### Computed densities of states near the Fermi level for a set of crystals of three elements

This table contains 8 crystals of three elements. Their densities of states near the Fermi level were not taken from experiment but calculated with rev-vdW-DF2 in VASP. The crystal structures used here had been relaxed beforehand with PBE. The mean atomic mass listed in the table follows from the formula of each crystal rather than from the computed results.

```
crystal    structure  mean atomic mass (u)  DOS within 0.2 eV of the Fermi level (states/eV per atom)
TaRe2Mo         P2/m                 162.3                                                       0.80
Pt2SiGe       Pmn2_1                 122.7                                                       0.25
Zr4CoAg         I422                  88.6                                                       1.29
Fe5Co3Pt2     P4/mmm                  84.6                                                       0.82
Ta2Nb3C5        R-3m                  70.1                                                       0.37
TiVGe4          F222                  64.9                                                       0.47
NbMo2Si6        C222                  50.4                                                       0.30
TiMoN2          R-3m                  43.0                                                       0.57
```

In this table, the density of states near the Fermi level does not follow the mean atomic mass in any clear way. The highest density of states near the Fermi level in the table is found for Zr4CoAg (1.29 states/eV per atom), the lowest for Pt2SiGe (0.25 states/eV per atom).